The table lists surface energy and mean nearest-neighbour distance for 8 films with (11-20) faces, calculated with PET-OMAD-S in UPET.

| crystal | crystal structure | film | surface energy (J/m²) | mean nearest-neighbour distance (Å) |
|---|---|---|---|---|
| GePb(11-20) | P3m1 | 3.9 Å | 0.5 | 2.77 |
| MgCdTe2(11-20) | R3m | 7.0 Å | 0.3 | 2.75 |
| GaInSbAs(11-20) | R3m | 6.4 Å | 0.4 | 2.56 |
| MgTiAu2Ge2(11-20) | R3m | 6.4 Å | 1.2 | 2.55 |
| Ba2ScTaS6(11-20) | R-3 | 14.1 Å | 0.5 | 2.51 |
| HfNbN2(11-20) | P-6m2 | 6.1 Å | 2.4 | 2.09 |
| ScTaC2(11-20) | R-3m | 6.3 Å | 3.2 | 2.09 |
| CrMo3C2N2(11-20) | P-6m2 | 7.1 Å | 2.8 | 2.02 |

On the whole, mean nearest-neighbour distance runs against surface energy: the higher the surface energy, the smaller the mean nearest-neighbour distance, with exceptions. GePb(11-20) and GaInSbAs(11-20) go against this: GePb(11-20) has the higher surface energy (0.5 J/m² against 0.4 J/m²) but the larger mean nearest-neighbour distance (2.77 Å against 2.56 Å).